The net spin moment per atom and electron affinity of 9 single layers are given below. Each value is a calculated result. The calculations used r2SCAN in VASP 6.6.1. The geometry of each crystal was first relaxed with PBEsol.

| crystal | net moment per atom (μB) | electron affinity (eV) |
|---|---|---|
| MnBi2Te4 | 0.714 | 3.9 |
| MnFeP2Te6 | 0.499 | 4.5 |
| CrGeTe3 | 0.600 | 4.5 |
| CrPS4 | 0.500 | 4.8 |
| Na2ReI6 | 0.333 | 4.9 |
| TiBr3 | 0.250 | 5.0 |
| VSeS | 0.333 | 5.5 |
| NiCl2O8 | 0.182 | 5.6 |
| CoO2 | 0.333 | 8.0 |

The net spin moment per atom ranges from 0.182 μB to 0.714 μB. The low end is NiCl2O8. The high end is MnBi2Te4. Crystals with a larger net spin moment per atom mostly have a smaller electron affinity. This is a tendency, not a strict rule.

CoO2 and TiBr3 go against this tendency. CoO2 has the larger net spin moment per atom, 0.333 μB against 0.250 μB. Yet its electron affinity is larger, 8.0 eV against 5.0 eV. Consider the 3 crystals that contain tellurium. On average their net spin moment per atom is 0.604 μB. The other crystals average 0.322 μB.